**Films that contain mercury: surface energy, electron affinity, minimum direct gap and ionisation energy**

For 9 films that contain mercury the calculated surface energy, electron affinity, minimum direct gap and ionisation energy are given below. The calculations used r2SCAN and were run in GPAW 26.7.0.

\begin{tabular}{lrrrrrr}
\hline
crystal & crystal structure & film & surface energy (J/m²) & electron affinity (eV) & minimum direct gap (eV) & ionisation energy (eV) \\
\hline
MgHgTeSe(11-20) & R3m & 4.4 Å & 0.247 & 3.404 & 2.5 & 5.9 \\
Mg4HgTe5(100) & I-4 & 5.1 Å & 0.494 & 3.535 & 2.4 & 5.9 \\
Zn2HgTe3(11-20) & P3m1 & 6.6 Å & 0.251 & 3.650 & 1.7 & 5.4 \\
CdHgTeS(11-20) & R3m & 8.9 Å & 0.188 & 4.153 & 1.4 & 5.6 \\
CdHgSeS(11-20) & R3m & 8.5 Å & 0.286 & 4.524 & 1.4 & 5.9 \\
MgHg2Te3(100) & I-4m2 & 9.2 Å & 0.221 & 4.082 & 1.4 & 5.4 \\
HgP4(010) & P2\_1/c & 13.0 Å & 0.728 & 4.386 & 0.7 & 5.1 \\
HgS(10-10) & wurtzite & 14.4 Å & 0.223 & 5.164 & 0.6 & 5.8 \\
HgSe(110) & zinc blende & 17.4 Å & 0.193 & 5.129 & 0.4 & 5.5 \\
\hline
\end{tabular}

On the whole, the minimum direct gap falls as the electron affinity rises: where the electron affinity is larger, the minimum direct gap is mostly smaller. Compare CdHgSeS(11-20) and HgP4(010): electron affinity 4.524 eV and 4.386 eV, minimum direct gap 1.4 eV and 0.7 eV. Here the crystal with the larger electron affinity has the larger minimum direct gap, against the trend. The minimum direct gap is largest for MgHgTeSe(11-20), with 2.5 eV, and smallest for HgSe(110), with 0.4 eV. Averaged over the 5 crystals that contain tellurium, the minimum direct gap is 1.9 eV. For the rest it is 0.8 eV.